The density of states near the Fermi level and Fermi velocity of crystals that contain gold

For this report, the density of states near the Fermi level and Fermi velocity of 7 crystals that contain gold were calculated with revPBE using GPAW, and the results are collected in the following table. These calculations start from crystal structures which had been relaxed with PBEsol beforehand. It should be said that the mean atomic mass does not come from the calculations but simply from the formula of each crystal.

\begin{tabular}{lrrr}
\hline
crystal & mean atomic mass (u) & DOS within 0.2 eV of the Fermi level (states/eV per atom) & mean Fermi velocity (×10⁵ m/s) \\
\hline
InAu (R-3m) & 156 & 0.4 & 12.7 \\
BeAu2 (I4/mmm) & 134 & 0.2 & 11.1 \\
AuBiTe2 (P3m1) & 165 & 0.3 & 4.4 \\
Au2BrCl (Amm2) & 127 & 0.2 & 3.6 \\
HfAu2 (I4/mmm) & 191 & 0.5 & 2.9 \\
ZrAu2 (I4/mmm) & 162 & 0.5 & 2.4 \\
TiAu2 (I4/mmm) & 147 & 0.6 & 2.2 \\
\hline
\end{tabular}

In most cases, the crystals with a higher density of states near the Fermi level are the ones whose Fermi velocity is lower, so the two properties tend to change in opposite directions. One exception can be seen when comparing InAu with Au2BrCl. Although InAu has the higher density of states near the Fermi level (0.4 states/eV per atom against 0.2 states/eV per atom), its Fermi velocity of 12.7 ×10⁵ m/s is higher than that of Au2BrCl, which is 3.6 ×10⁵ m/s. The Fermi velocity ranges from 2.2 ×10⁵ m/s for TiAu2, which has the lowest Fermi velocity, up to 12.7 ×10⁵ m/s for InAu, which has the highest Fermi velocity.